Effective hole masses of crystals that contain oxygen

For 14 crystals that contain oxygen the table gives effective hole masses. The numbers were calculated with LDA, run in SIESTA 5.4.2. Structure relaxation was done first, with PBEsol, and the values here build on those structures. No calculation is needed for the mean atomic mass, since the formula fixes it.

<table>
<tr><th>crystal</th><th>hole mass (mₑ)</th><th>mean atomic mass (u)</th></tr>
<tr><td>ScZnGaO4 (R3m)</td><td>0.806</td><td>34.9</td></tr>
<tr><td>MgZrAl2O6 (Imm2)</td><td>1.281</td><td>26.5</td></tr>
<tr><td>Si2GeSnO8 (Cmm2)</td><td>1.352</td><td>31.3</td></tr>
<tr><td>YScSi3N4O3 (Cmm2)</td><td>1.443</td><td>26.8</td></tr>
<tr><td>AlBi3O6 (R3)</td><td>1.550</td><td>75.0</td></tr>
<tr><td>HfGe2SnO8 (Cmm2)</td><td>1.640</td><td>47.5</td></tr>
<tr><td>HfSnO4 (Pmmm)</td><td>1.675</td><td>60.2</td></tr>
<tr><td>ZrTiO4 (Cmmm)</td><td>1.881</td><td>33.8</td></tr>
<tr><td>WO3 (P2_1/c)</td><td>2.103</td><td>58.0</td></tr>
<tr><td>MgZnGa4O8 (F-43m)</td><td>2.181</td><td>35.5</td></tr>
<tr><td>ZrHfGe2O8 (I-4m2)</td><td>2.250</td><td>45.2</td></tr>
<tr><td>HfTiO4 (P-42_1m)</td><td>2.364</td><td>48.4</td></tr>
<tr><td>Mg5CdO6 (Cm)</td><td>2.721</td><td>27.5</td></tr>
<tr><td>Na2CrO4 (Cmcm)</td><td>3.237</td><td>23.1</td></tr>
</table>

Sorting by mean atomic mass does not put the effective hole mass in any recognisable order.

These results do not settle whether every crystal here can be made. Some of them are only known on paper.